### Calculated values: minimum direct gaps of crystals that contain calcium

We calculated the minimum direct gaps of 17 crystals that contain calcium with LDA in CP2K. The table collects the results. Prior to these calculations, the structures were relaxed with PBEsol. The column of mean atomic mass comes from the formula, not from the calculations.

| crystal | structure | minimum direct gap (eV) | mean atomic mass (u) |
|---|---|---|---|
| CaCO3 | R-3c | 5.06 | 20 |
| Na2CaZnF6 | P4/mmm | 4.56 | 27 |
| CaH12Br2O6 | P321 | 4.35 | 15 |
| Ca3AsPO8 | R3m | 4.26 | 27 |
| CaCdC2O6 | R-3 | 4.24 | 27 |
| Ca2SiO4 | Pnma | 4.20 | 25 |
| CaH12I2O6 | P321 | 3.83 | 19 |
| Ca3SbPO8 | R3m | 3.29 | 31 |
| Rb2CaH4 | I4/mmm | 2.88 | 31 |
| CaZr2PbO6 | P4/mmm | 2.74 | 53 |
| CaPbSb4O12 | P-31m | 2.66 | 51 |
| Ca3ZnO4 | P4/mmm | 2.63 | 31 |
| Ca3CdO4 | P4/mmm | 2.03 | 37 |
| Ca3BiPO8 | R3m | 1.53 | 38 |
| Ca2SbCl | P3m1 | 1.28 | 59 |
| CaMoS4 | I4_1/a | 0.39 | 44 |
| CaZrS3 | Pnma | 0.35 | 45 |

As a tendency, a smaller minimum direct gap is found together with a higher mean atomic mass. Against this tendency, Na2CaZnF6 has a higher mean atomic mass than CaH12I2O6 (27 u and 19 u) and still a larger minimum direct gap (4.56 eV and 3.83 eV). CaZr2PbO6 and Ca3BiPO8 also run counter to the trend, with mean atomic mass values of 53 u and 38 u but minimum direct gap values of 2.74 eV and 1.53 eV, respectively, i.e., a higher mean atomic mass but a larger minimum direct gap for CaZr2PbO6.